I calculated the formation energy and mean nearest-neighbour distance of 7 crystals of two elements with PBE+D3(BJ)-ATM, running the unnamed code, and set out the values in the table below. I have included the mean atomic mass for reference. It is taken from the formula, not computed.

| crystal | structure | mean atomic mass (u) | formation energy (eV/atom) | mean nearest-neighbour distance (Å) |
|---|---|---|---|---|
| TiO2 | P4_2/mnm | 26.62 | -3.053 | 1.9522 |
| KCl | rock salt | 37.27 | -2.117 | 3.1378 |
| VP | NiAs type | 40.96 | -0.922 | 2.3689 |
| VS | NiAs type | 41.50 | -1.081 | 2.3574 |
| VSe | Cmcm | 64.96 | -0.614 | 2.5658 |
| WO2 | P4_2/mnm | 71.95 | -1.870 | 1.9730 |
| PtTe2 | CdI2 type | 150.09 | -0.399 | 2.7092 |

The formation energy ranges from -3.053 eV/atom for TiO2 to -0.399 eV/atom for PtTe2. There is a tendency, though not a strict one, for the formation energy to increase with the mean atomic mass. A counterexample: WO2 (mean atomic mass 71.95 u, formation energy -1.870 eV/atom) and VP (mean atomic mass 40.96 u, formation energy -0.922 eV/atom). The mean atomic mass of WO2 is higher, yet its formation energy is lower. Averaged over the 3 crystals that contain vanadium, the formation energy is -0.872 eV/atom. For the remaining crystals the mean is -1.860 eV/atom.